## Crystals of space group R3m that contain phosphorus, minimum direct gap and effective electron mass

Computed with SCAN (VASP 6.6.1): minimum direct gap and effective electron mass for 7 crystals of space group R3m that contain phosphorus. The structures were relaxed with r2SCAN beforehand. The mean atomic mass is not a computed result, it follows from the formula.

| crystal | minimum direct gap (eV) | electron mass (mₑ) | mean atomic mass (u) |
|---|---|---|---|
| AlIn4As3P2 | 0.45 | 0.04 | 77.3 |
| GaIn4AsP4 | 0.37 | 0.06 | 72.8 |
| K4CdAsP | 1.12 | 0.27 | 53.5 |
| K4ZnAsP | 1.24 | 0.27 | 46.8 |
| GaBAsP | 1.46 | 0.31 | 46.6 |
| K4MgAsP | 0.88 | 0.24 | 40.9 |
| K4BeAsP | 1.40 | 0.30 | 38.8 |

The effective electron mass and the minimum direct gap tend to move together: larger effective electron mass, larger minimum direct gap. GaIn4AsP4 and AlIn4As3P2 go against this: GaIn4AsP4 has the larger effective electron mass (0.06 mₑ vs 0.04 mₑ), yet its minimum direct gap is smaller (0.37 eV vs 0.45 eV).

Mean minimum direct gap: 1.16 eV for the 4 crystals that contain potassium, 0.76 eV for the others. GaBAsP has the largest minimum direct gap (1.46 eV), GaIn4AsP4 the smallest (0.37 eV).